## A table of Fermi velocity and lattice parameter a for crystals with the rock-salt structure

I calculated the Fermi velocity and lattice parameter a of 6 crystals with the rock-salt structure with TM, using VASP 6.6.1, and the values are collected below.

<table>
<tr><th>crystal</th><th>mean Fermi velocity (×10⁵ m/s)</th><th>a (Å)</th></tr>
<tr><td>LiO</td><td>2.5</td><td>4.0006</td></tr>
<tr><td>CdO</td><td>2.2</td><td>4.7237</td></tr>
<tr><td>ZnS</td><td>3.0</td><td>5.0422</td></tr>
<tr><td>ZnSe</td><td>4.4</td><td>5.2756</td></tr>
<tr><td>ZnTe</td><td>6.4</td><td>5.6515</td></tr>
<tr><td>SnSb</td><td>13.9</td><td>6.0525</td></tr>
</table>

The largest lattice parameter a I found is that of SnSb (6.0525 Å). The smallest lattice parameter a is that of LiO (4.0006 Å). In general, where the Fermi velocity is higher, the lattice parameter a tends to be larger too.

An exception to this tendency: LiO has a Fermi velocity of 2.5 ×10⁵ m/s, above the 2.2 ×10⁵ m/s of CdO, but its lattice parameter a (4.0006 Å) is smaller than that of CdO (4.7237 Å). Along ZnS 5.0422 Å, ZnSe 5.2756 Å, ZnTe 5.6515 Å, one element goes down a group of the periodic table and the lattice parameter a goes up throughout.